### Table of volume per atom, effective electron mass and band gap for crystals that contain sodium

6 crystals that contain sodium with their volume per atom, effective electron mass and band gap, calculated with optB88-vdW in VASP 6.6.1. Unlike the other columns, mean atomic mass follows directly from the formula.

| crystal | volume per atom (Å³) | electron mass (mₑ) | mean atomic mass (u) | band gap (eV) |
|---|---|---|---|---|
| Na2O (antifluorite) | 14.090 | 0.3 | 21 | 2.09 |
| K3NaTe2O8 (P-3m1) | 17.433 | 0.6 | 37 | 2.37 |
| NaLaHf2O6 (P4/mmm) | 13.719 | 1.4 | 61 | 3.50 |
| NaLaTi2O6 (P4/mmm) | 11.842 | 0.7 | 35 | 1.94 |
| NaGa2AgTe4 (I-4) | 32.959 | 0.1 | 98 | 0.60 |
| NaLiNb2O6 (R3) | 11.721 | 1.6 | 31 | 3.08 |

NaLiNb2O6 tops the table in effective electron mass with 1.6 mₑ, and NaGa2AgTe4 comes last with 0.1 mₑ. Crystals with a larger volume per atom mostly have a smaller effective electron mass. K3NaTe2O8 and Na2O go against this. K3NaTe2O8 has the larger volume per atom (17.433 Å³ against 14.090 Å³) but a larger effective electron mass (0.6 mₑ against 0.3 mₑ). Despite close volume per atom values of 11.842 Å³ and 11.721 Å³, NaLaTi2O6 and NaLiNb2O6 differ clearly in effective electron mass: 0.7 mₑ and 1.6 mₑ.